The table holds 20 films with (001) faces with their ionisation energy and minimum direct gap, all calculated with r2SCAN using the unnamed plane-wave code.

| crystal | crystal structure | film | ionisation energy (eV) | minimum direct gap (eV) |
|---|---|---|---|---|
| ScN(001) | rock salt | 6.8 Å | 3.63 | 0.542 |
| Li2O(001) | Pnma | 11.7 Å | 3.97 | 3.110 |
| KAgSiO3(001) | C2/c | 5.0 Å | 4.47 | 3.074 |
| SiGe(001) | C2/c | 9.6 Å, H-capped | 4.48 | 0.675 |
| Si(001) | Cmcm | 19.0 Å, H-capped | 4.49 | 0.781 |
| PbSe(001) | rock salt | 9.2 Å | 4.63 | 1.083 |
| Ge(001) | diamond | 8.6 Å, H-capped | 4.94 | 1.611 |
| GeN2(001) | Pa-3 | 9.4 Å | 5.18 | 2.092 |
| BaTiS4(001) | C2/c | 8.3 Å | 5.37 | 1.600 |
| InCl(001) | Cmcm | 6.8 Å | 5.39 | 2.418 |
| HfSe2(001) | P2_1/c | 13.2 Å | 5.63 | 1.359 |
| AgCl(001) | rock salt | 22.2 Å | 5.69 | 2.745 |
| PbSeO3(001) | P2_1/m | 6.4 Å | 6.03 | 4.324 |
| RbCl(001) | rock salt | 6.7 Å | 6.29 | 5.493 |
| ZrTiO4(001) | P2/c | 12.7 Å | 6.35 | 2.701 |
| ThGeO4(001) | I4_1/a | 5.7 Å | 6.89 | 4.418 |
| TiO2(001) | Pnma | 18.1 Å | 6.91 | 3.200 |
| MoPbO4(001) | I4_1/a | 6.0 Å | 7.39 | 3.608 |
| HfO2(001) | Pbca | 10.1 Å | 7.55 | 4.232 |
| SiO2(001) | P4_12_12 | 21.1 Å | 8.35 | 4.552 |

Of all rows, SiO2(001) shows the highest ionisation energy, at 8.35 eV. The lowest ionisation energy belongs to ScN(001), at 3.63 eV. Where the minimum direct gap is larger, the ionisation energy is usually higher too. The rule is not strict. Compare Li2O(001) and HfSe2(001). The minimum direct gap of Li2O(001) is larger (3.110 eV against 1.359 eV), and still its ionisation energy is lower (3.97 eV against 5.63 eV).